Formation energy, minimum direct gap and lattice parameter a calculated for crystals of space group Fm-3m that contain oxygen

Calculated values of formation energy, minimum direct gap and lattice parameter a are given below for 11 crystals of space group Fm-3m that contain oxygen. All were obtained with TPSS using VASP.

```
crystal    formation energy (eV/atom)  minimum direct gap (eV)  a (Å)
Ba2TaBiO6                      −2.592                    2.638  8.633
Ba2TaSbO6                      −2.575                    1.763  8.533
Ba2TaAsO6                      −2.533                    2.344  8.315
Ba2HfTiO6                      −3.296                    2.445  8.195
ScTaPb2O6                      −2.398                    2.595  8.167
ScTaSn2O6                      −2.307                    1.851  8.129
Sr2ZrTiO6                      −3.279                    2.514  8.087
Ca2ScTaO6                      −3.135                    3.271  8.058
Sr2HfTiO6                      −3.318                    2.570  8.051
MgSn2TeO6                      −1.441                    2.251  7.948
Mg2HfTiO6                      −2.614                    1.231  7.889
```

The largest lattice parameter a in the table is found for Ba2TaBiO6 (8.633 Å), the smallest for Mg2HfTiO6 (7.889 Å). No systematic connection is found between the lattice parameter a and the minimum direct gap of the crystals listed. The series Ba2TaAsO6 8.315 Å, Ba2TaSbO6 8.533 Å, Ba2TaBiO6 8.633 Å differs only in one element, taken successively further down its group. The lattice parameter a increases at every step. The mean lattice parameter a amounts to 8.419 Å among the 4 crystals that contain barium and to 8.047 Å among the rest.

Some of these crystals exist only on paper, and calculations of this kind do not show whether all of them can be made.